A table of 11 crystals that contain lead is given below, with the bulk modulus and volume per atom of each. These quantities were computed with PBE, and VASP 6.6.1 was used for the calculations.

| crystal | bulk modulus (GPa) | volume per atom (Å³) |
|---|---|---|
| Ba2HfPbO6 (P4/mmm) | 129 | 15.575 |
| SrPbF4 (R-3m) | 66 | 17.385 |
| Si5Pb (P3m1) | 66 | 23.347 |
| Sn2Pb2SeS3 (P4/mmm) | 52 | 26.890 |
| SnPb3S4 (P4/mmm) | 51 | 26.611 |
| CdPbSe2 (P4/mmm) | 51 | 26.986 |
| Pb5Se4S (Immm) | 48 | 29.462 |
| Pb2TeS (R-3m) | 45 | 31.009 |
| BaSr2PbO (P4/mmm) | 38 | 30.401 |
| Li3Pb (Fm-3m) | 25 | 18.990 |
| RbPbI3 (cubic perovskite) | 15 | 52.131 |

When the crystals are compared in pairs, the one with the higher bulk modulus usually has the smaller volume per atom. An exception to this tendency is formed by CdPbSe2 and Li3Pb. The bulk modulus of CdPbSe2 is higher (51 GPa against 25 GPa), yet its volume per atom (26.986 Å³) is larger than that of Li3Pb (18.990 Å³). For Ba2HfPbO6, the bulk modulus is highest in the table, at 129 GPa. For RbPbI3, it is lowest, at 15 GPa.